## Formation energy, lattice parameter b, density and lattice parameter a across crystals of space group P2/m that contain nitrogen

Let's start with the table. It has 13 crystals of space group P2/m that contain nitrogen, and the formation energy, lattice parameter b, density and lattice parameter a for each come from calculations with PBEsol in VASP.

| crystal | formation energy (eV/atom) | b (Å) | density (g/cm³) | a (Å) |
|---|---|---|---|---|
| TiNb7N8 | -1.31 | 3.073 | 8.1 | 5.3371 |
| HfTiTa2N4 | -1.54 | 3.084 | 12.8 | 5.3376 |
| Sc4AlGa2InN8 | -1.14 | 3.091 | 5.5 | 5.4496 |
| HfTiN2 | -1.95 | 3.094 | 10.1 | 5.3398 |
| Y3Sc2BN6 | -1.18 | 3.149 | 5.1 | 5.8227 |
| ZrHfN2 | -1.98 | 3.198 | 10.7 | 5.5503 |
| TiCrN2 | -1.27 | 2.963 | 6.0 | 4.9782 |
| Nb6CN5 | -1.13 | 3.101 | 8.4 | 5.3825 |
| Sc3AlN4 | -1.83 | 3.099 | 4.3 | 5.3850 |
| ZrHf2C2N | -1.38 | 3.247 | 11.1 | 5.6201 |
| Y2ScAlN4 | -1.63 | 3.241 | 5.3 | 5.6189 |
| ScInN2 | -0.93 | 3.241 | 6.6 | 5.5542 |
| HfTiV2N4 | -1.56 | 3.005 | 8.5 | 5.1281 |

Knowing the formation energy of a crystal in this table doesn't really tell you much about its density. Compare HfTiTa2N4 and HfTiV2N4. Their formation energy is nearly the same, -1.54 eV/atom and -1.56 eV/atom, but their density differs clearly, 12.8 g/cm³ against 8.5 g/cm³. The density spans from 4.3 g/cm³ for Sc3AlN4 up to 12.8 g/cm³ for HfTiTa2N4. So a word of caution: whether every crystal here can be made is not something these calculations show, and a few are known only on paper.